Below are the maximum zone-centre phonon frequency without LO shift, lattice parameter a and minimum optical phonon frequency of 21 crystals with the Heusler structure, all calculated in GPAW at the r2SCAN level.

| crystal | max. phonon at Γ, no LO shift (cm⁻¹) | a (Å) | min. optical phonon at Γ (cm⁻¹) |
|---|---|---|---|
| MnCo2Si | 327.99 | 5.60 | 275.6 |
| ZnCo2Ge | 248.80 | 5.69 | 202.1 |
| Ni2SiGe | 227.00 | 5.74 | 127.7 |
| Al2CoCu | 337.03 | 5.79 | 167.2 |
| AlNi2W | 312.77 | 5.87 | 150.0 |
| LiRh2As | 430.20 | 5.91 | 163.3 |
| LiAl2Pd | 442.18 | 6.07 | 200.0 |
| LiGa2Pd | 353.82 | 6.11 | 143.2 |
| TiNbRu2 | 216.67 | 6.24 | 181.5 |
| TiTaRu2 | 223.14 | 6.24 | 164.7 |
| LiPd2Sn | 338.63 | 6.31 | 111.3 |
| LiAg2Ge | 309.91 | 6.37 | 91.2 |
| Al2CdPd | 213.60 | 6.37 | 62.9 |
| LiMg2Pt | 368.78 | 6.39 | 159.0 |
| LiIn2Pt | 305.57 | 6.54 | 110.2 |
| LiIn2Pd | 310.95 | 6.56 | 118.8 |
| LiPdSn2 | 264.45 | 6.74 | 69.8 |
| Li2InPb | 272.18 | 6.92 | 64.6 |
| NaLi2Pb | 279.39 | 6.99 | 132.4 |
| CsNa2P | 135.13 | 7.58 | 89.0 |
| Ba2AgSb | 91.16 | 8.35 | 58.2 |

The minimum optical phonon frequency mostly falls as the lattice parameter a rises: a larger lattice parameter a tends to come with a lower minimum optical phonon frequency. TiNbRu2 goes against this: its lattice parameter a is larger than that of Ni2SiGe (6.24 Å against 5.74 Å), yet its minimum optical phonon frequency is higher (181.5 cm⁻¹ against 127.7 cm⁻¹). Down one group (LiAl2Pd 6.07 Å, LiGa2Pd 6.11 Å, LiIn2Pd 6.56 Å), the lattice parameter a increases at every step. The largest lattice parameter a belongs to Ba2AgSb (8.35 Å), the smallest to MnCo2Si (5.60 Å). The 3 crystals that contain cobalt average 5.69 Å in lattice parameter a, the others 6.52 Å.